A comparison of lattice parameter c, electron–phonon coupling constant and lattice parameter b in crystals of space group Pnnm

For this report, 7 crystals of space group Pnnm were studied. Their lattice parameter c, electron–phonon coupling constant and lattice parameter b, as calculated with PBEsol in the unnamed code, are shown in the table.

```
crystal,c (Å),electron–phonon coupling λ,b (Å)
Ti2CN,2.962,0.89,5.141
W2C,3.008,0.69,5.237
VMoN2,2.781,0.84,5.463
Nb2C,3.060,0.31,5.470
Hf2CN,3.172,0.54,5.487
Zr2CN,3.210,0.65,5.559
NbMoN2,2.890,0.94,5.716
```

When the crystals are compared, those with a larger electron–phonon coupling constant usually show a smaller lattice parameter c, though there may be exceptions. An exception is Zr2CN: its electron–phonon coupling constant is larger than that of Nb2C (0.65 against 0.31), yet its lattice parameter c is larger (3.210 Å against 3.060 Å). Looking at the electron–phonon coupling constant, the two ends of the range are NbMoN2 with 0.94 and Nb2C with 0.31. For Ti2CN 0.89, Zr2CN 0.65, Hf2CN 0.54, where only one element is replaced by the next one down its group, the electron–phonon coupling constant goes down with each step.